Calculated minimum direct gap, effective electron mass, Grüneisen parameter and refractive index of 10 crystals that contain hydrogen. Method PBEsol, program VASP.

```
crystal    structure  minimum direct gap (eV)  electron mass (mₑ)  Grüneisen parameter at 300 K  long-wavelength refractive index
AlH3            R-3c                    2.537                0.32                          0.45                               2.2
SrH2        fluorite                    2.594                0.47                          1.00                               2.0
InHO2         Pmn2_1                    1.972                0.23                          1.10                               2.1
SrH2            Pnma                    3.653                0.59                          1.10                               2.1
CaH2            Pnma                    3.566                0.70                          1.14                               2.2
NaHF2           R-3m                    7.077                0.62                          1.17                               1.3
AlHO2         Pmn2_1                    6.033                0.39                          1.18                               1.8
GaHO2         Pmn2_1                    3.404                0.29                          1.31                               2.0
LiHF2           R-3m                    8.325                0.74                          1.49                               1.4
Sr2H2BrCl       P4mm                    3.673                0.52                          1.61                               2.0
```

On the whole, the larger the minimum direct gap, the larger the Grüneisen parameter. Against the trend, SrH2 (Pnma) has a larger minimum direct gap than GaHO2, 3.653 eV against 3.404 eV, while its Grüneisen parameter of 1.10 is smaller than the 1.31 of GaHO2. The tendency also fails for NaHF2 and Sr2H2BrCl: with a larger minimum direct gap than Sr2H2BrCl (7.077 eV against 3.673 eV), NaHF2 still has a smaller Grüneisen parameter (1.17 against 1.61). SrH2 (Pnma) and Sr2H2BrCl have nearly the same minimum direct gap (3.653 eV, 3.673 eV) but clearly different Grüneisen parameter (1.10, 1.61).